The table lists the formation energy and maximum atomic spin moment of 18 crystals that contain copper, calculated at the PBE level with VASP.

\begin{tabular}{lrrr}
\hline
crystal & structure & formation energy (eV/atom) & max. spin moment of an atom (μB) \\
\hline
InCoCu4 & Cmc2\_1 & 0.17 & 1.5 \\
CeCuBi & half-Heusler & -0.39 & 0.8 \\
CoCuS2 & P-6m2 & -0.10 & 1.6 \\
CdCu2O3 & I-4m2 & -0.59 & 0.6 \\
Ti2NiCuO6 & R3 & -2.03 & 1.6 \\
Mn4AlCuSe8 & F-43m & -0.49 & 3.8 \\
Co2Cu4Ag & C2/m & 0.19 & 1.7 \\
MnCuPb2O4 & P4/mmm & -1.09 & 3.4 \\
Ca5NiCu4 & P2\_1/m & -0.15 & 0.0 \\
Co4NiCu5Pt2 & Pmm2 & 0.05 & 1.8 \\
VCu7As4 & C2/c & -0.03 & 0.0 \\
AlNiCu3 & R3m & -0.01 & 0.3 \\
Al11Ni4Cu3 & Amm2 & -0.32 & 0.0 \\
CoCu2SnS4 & C2 & -0.32 & 2.1 \\
NiCu2Se3 & P-6m2 & -0.10 & 0.4 \\
LaMg2Ni6Cu3 & P6\_3/mmc & -0.22 & 0.0 \\
Ti8Mn2NiCu & P4/mmm & -0.15 & 0.0 \\
Fe2Ni5Cu & Pmmm & -0.04 & 2.9 \\
\hline
\end{tabular}

Within this table, no clear relation between the maximum atomic spin moment and the formation energy is apparent.